## Crystals that contain niobium compared by mean nearest-neighbour distance and formation energy

For this comparison I took 8 crystals that contain niobium and calculated their mean nearest-neighbour distance and formation energy with PET-MAD-S 1.6, using UPET 0.3.1. No calculation lies behind the mean atomic mass. The formula fixes it.

```
crystal    structure  mean nearest-neighbour distance (Å)  mean atomic mass (u)  formation energy (eV/atom)
TaNbN           P31m                                2.153                  96.0                      −1.055
Nb7V          I4/mmm                                2.830                  87.7                       0.016
TiNb2Mo3      P4/mmm                                2.779                  86.9                      −0.090
Hf2NbN3        P-3m1                                2.224                  82.0                      −1.683
NbAl2Ru3       P-3m1                                2.610                  75.0                      −0.751
NbS        rock salt                                2.526                  62.5                      −0.606
NbAl            R-3m                                2.881                  59.9                      −0.187
TiNbAl5Cu     P4/mmm                                2.693                  42.4                      −0.325
```

NbAl has the largest mean nearest-neighbour distance here (2.881 Å), while TaNbN sits at the other end with 2.153 Å. I see a general tendency for the formation energy to be higher when the mean nearest-neighbour distance is larger. It is a tendency, not a law. The rule does not hold for Hf2NbN3 compared with TaNbN. Its mean nearest-neighbour distance is larger (2.224 Å versus 2.153 Å), but its formation energy is lower (−1.683 eV/atom versus −1.055 eV/atom).